Calculated mean nearest-neighbour distance and density of crystals of space group P6/mmm

The table lists the mean nearest-neighbour distance and density of 11 crystals of space group P6/mmm, calculated with PBE in CP2K 2026.2. Calculations with PBE typically give slightly larger volumes than measurement, and correspondingly slightly lower densities.

```
crystal,mean nearest-neighbour distance (Å),density (g/cm³)
TaB2,2.0008,12.26
HfB2,2.0453,11.19
Cs2Cd3SeN2,2.6567,3.91
TaAl2,2.6611,7.98
TaGa2,2.6671,10.80
YRh5,2.6945,9.72
NaYPd10,2.7450,8.89
LaPd5,2.7851,9.76
Cd,3.0158,7.86
Hg2Bi,3.1920,11.93
In2Bi,3.2722,8.00
```

For these crystals, the density and the mean nearest-neighbour distance appear unrelated. Of the crystals listed, TaB2 has the highest density (12.26 g/cm³) and Cs2Cd3SeN2 the lowest (3.91 g/cm³). For TaAl2 and In2Bi, the density is 7.98 g/cm³ and 8.00 g/cm³, nearly the same, whereas the mean nearest-neighbour distance is 2.6611 Å and 3.2722 Å.